For 10 point defects in crystals that contain tin, the change in volume per atom and distance to the site's neighbours were calculated with r2SCAN using the unnamed code, and the results are collected below.

```
crystal     crystal structure                      defect  change in volume (%)  mean distance to neighbours (Å)
RhSn2                  I4/mcm  Ga-doped, cell of 24 atoms                 −1.28                             3.19
Cd2Sn2Sb3P                 C2                      25% Bi                  2.00                             3.01
ZnSnP2                  I-42d                    12.5% Br                  4.62                             2.84
Au2PdSn3                P-3m1                      25% Zn                  0.90                             2.78
Cu2ZnSnSe4                I-4  Na-doped, cell of 32 atoms                  0.29                             2.73
SiGe5Sn4                 Imm2                       5% Sb                  0.45                             2.66
CdSnAs2                 I-42d  Ag-doped, cell of 32 atoms                 −1.01                             2.58
ZnSnSb2                 I-42d  Ge-doped, cell of 32 atoms                 −1.51                             2.56
Cu2ZnSnS4                 I-4  Ni-doped, cell of 40 atoms                 −2.11                             2.23
Si3Ge2SnC2               P3m1  Ga-doped, cell of 32 atoms                 −2.28                             2.08
```

The change in volume per atom mostly rises along with the distance to the site's neighbours. Ga-doped RhSn2 and Au2PdSn3 with 25% Zn go against this: Ga-doped RhSn2 has a distance to the site's neighbours of 3.19 Å and Au2PdSn3 with 25% Zn one of 2.78 Å, but the change in volume per atom is −1.28 % for Ga-doped RhSn2 and 0.90 % for Au2PdSn3 with 25% Zn, so that of Ga-doped RhSn2 is smaller. Looking at the distance to the site's neighbours, Ga-doped Si3Ge2SnC2 is at the low end of the table with 2.08 Å and Ga-doped RhSn2 at the high end with 3.19 Å.